## Computed density of states near the Fermi level and defect formation energy of point defects in crystals that contain tantalum

Calculated values (PBEsol, VASP) of the density of states near the Fermi level and defect formation energy are listed for 7 point defects in crystals that contain tantalum.

| crystal | crystal structure | defect | DOS within 0.4 eV of the Fermi level (states/eV per atom) | defect formation energy (eV) |
|---|---|---|---|---|
| TaMoN2 | P-3m1 | Mo-on-Ta antisite (site 1 of 2), cell of 32 atoms | 0.4 | 0.9 |
| TaWC | P3m1 | W-on-Ta antisite, cell of 27 atoms | 0.4 | 1.0 |
| TaMo3 | R-3m | Ta vacancy, cell of 31 atoms | 0.7 | 4.1 |
| Ba2TaSnO6 | P4/mmm | Ta-on-Sn antisite, cell of 40 atoms | 0.2 | -3.0 |
| TiTaNbC3 | P3m1 | Ti-on-Nb antisite, cell of 24 atoms | 0.3 | -0.7 |
| TaW2CN2 | P3m1 | W vacancy (next to 6 N), cell of 23 atoms | 0.3 | 0.5 |
| Ta2Mo2CN3 | P3m1 | N vacancy (site 1 of 3), cell of 31 atoms | 0.4 | 2.8 |

Range of the defect formation energy: from -3.0 eV for the Ta-on-Sn antisite in Ba2TaSnO6 to 4.1 eV for the Ta vacancy in TaMo3. The defect formation energy tends to be higher where the density of states near the Fermi level is higher. For the 3 crystals that contain molybdenum, the defect formation energy averages 2.6 eV. For the remaining crystals it averages -0.6 eV. The defects are neutral, and their energies are for atoms exchanged with the pure elements.